# Table: longitudinal speed of sound and Debye temperature for crystals that contain aluminium

Here we have 14 crystals that contain aluminium. For each one the table gives the longitudinal speed of sound and Debye temperature. These are calculated values, from r2SCAN+rVV10 runs in VASP.

| crystal | structure | longitudinal speed of sound (km/s) | elastic Debye temperature (K) |
|---|---|---|---|
| YSc2AlN4 | P2/m | 9.1 | 795.3 |
| TaAlRu2 | Heusler | 6.3 | 488.2 |
| Al2In2AsP3 | Pm | 5.7 | 364.8 |
| AlTlSe2 | I4/mcm | 3.1 | 191.8 |
| AlGa2SbAs2 | P3m1 | 4.9 | 320.7 |
| Lu2MgAl | Heusler | 4.1 | 281.9 |
| AlRh | CsCl type | 6.7 | 512.3 |
| AlRu2Mo | Heusler | 6.5 | 445.7 |
| Al2Ru | I4/mmm | 7.7 | 648.0 |
| Y6AlGaC2 | Fm-3m | 6.2 | 447.9 |
| Al3As2P | I-4m2 | 6.6 | 444.9 |
| Al3Ir | Pmm2 | 5.6 | 383.4 |
| Al3P2N | P3m1 | 8.4 | 598.8 |
| Al2In2SbP3 | Pm | 5.3 | 333.0 |

Now compare Debye temperature and longitudinal speed of sound. Crystals with a higher Debye temperature mostly have a higher longitudinal speed of sound as well. This is a tendency, not a strict rule. The trend does not hold for every pair. Compare TaAlRu2 with Al3As2P. The Debye temperature of TaAlRu2 is 488.2 K, that of Al3As2P is 444.9 K. But the longitudinal speed of sound of TaAlRu2 is lower, at 6.3 km/s against 6.6 km/s. In this set, YSc2AlN4 has the highest Debye temperature: 795.3 K. AlTlSe2 lies at the other end, with 191.8 K.